## Calculated values of maximum atomic spin moment and maximum gap near the Fermi level for point defects in crystals that contain chlorine

The following table collects the calculated maximum atomic spin moment and maximum gap near the Fermi level of 7 point defects in crystals that contain chlorine. The calculations were carried out in SIESTA at the PBE+D3(BJ) level. The structures used here are those obtained earlier by relaxation with PBEsol.

| crystal | crystal structure | defect | max. spin moment of an atom (μB) | max. gap near the Fermi level (eV) |
|---|---|---|---|---|
| CsCl | CsCl type | F interstitial, cell of 33 atoms | 0.4 | 4.6 |
| Ba2BrClF2 | P4mm | Se-doped, cell of 24 atoms | 0.8 | 4.1 |
| Cs2BrCl | P4/mmm | S-doped, +1.2% biaxial strain in the (001) plane, cell of 32 atoms | 0.9 | 4.0 |
| AlH6ClO4 | C2/c | Se-doped, cell of 48 atoms | 0.8 | 3.9 |
| Sr2H2BrCl | P4mm | S-doped, cell of 24 atoms | 0.6 | 3.0 |
| K4Br3Cl | Im-3m | O-doped, cell of 32 atoms | 1.0 | 2.7 |
| Mg2NCl | R-3m | Mg vacancy, cell of 27 atoms | 0.5 | 2.5 |

- The largest maximum atomic spin moment in the table belongs to O-doped K4Br3Cl, with 1.0 μB, and the smallest to the F interstitial in CsCl, with 0.4 μB.
- The maximum gap near the Fermi level gives no reliable indication of the maximum atomic spin moment in this set.
- Averaged over the 4 crystals that contain bromine, the maximum atomic spin moment is 0.8 μB, compared with 0.6 μB for the others.